I calculated the density and band gap of 13 crystals of space group C2/m that contain phosphorus with PBE+D3(BJ) in VASP. The results are in the table. Unlike the other columns, the mean atomic mass follows directly from the formula.

| crystal | density (g/cm³) | mean atomic mass (u) | band gap (eV) |
|---|---|---|---|
| LiPH2O2 | 1.66 | 12.0 | 5.20 |
| Mg6SbAsP2 | 2.94 | 40.4 | 0.00 |
| AlB3P4 | 2.43 | 22.9 | 0.00 |
| ZrTiPTe2 | 6.32 | 85.1 | 0.00 |
| ZnPS3 | 3.31 | 38.5 | 2.08 |
| AsPSe3 | 5.23 | 68.6 | 0.25 |
| CdPTe3 | 5.84 | 105.2 | 0.31 |
| P2Se3 | 4.71 | 59.8 | 0.16 |
| B2PN | 2.31 | 16.7 | 0.35 |
| AsPTe3 | 6.19 | 97.7 | 0.18 |
| Sb2AsPF | 5.64 | 73.7 | 0.00 |
| AsPS3 | 3.45 | 40.4 | 0.53 |
| AsP2 | 4.78 | 45.6 | 0.00 |

The density ranges from 1.66 g/cm³ for LiPH2O2 to 6.32 g/cm³ for ZrTiPTe2. Crystals with a higher density mostly have a higher mean atomic mass as well, though not without exceptions. Compare ZrTiPTe2 with CdPTe3: density 6.32 g/cm³ against 5.84 g/cm³, mean atomic mass 85.1 u against 105.2 u. The density of ZrTiPTe2 is higher, and still its mean atomic mass is lower. The volume per atom is 29.9 Å³ for CdPTe3 and 22.4 Å³ for ZrTiPTe2. That difference explains why CdPTe3 is the less dense crystal despite its heavier atoms, since density is mean atomic mass divided by volume per atom. Split the table by whether the crystals contain tellurium: the 3 that do average 6.12 g/cm³ in density, the others 3.65 g/cm³.

The calculations do not establish that all of these crystals can be made. A few of them exist only on paper.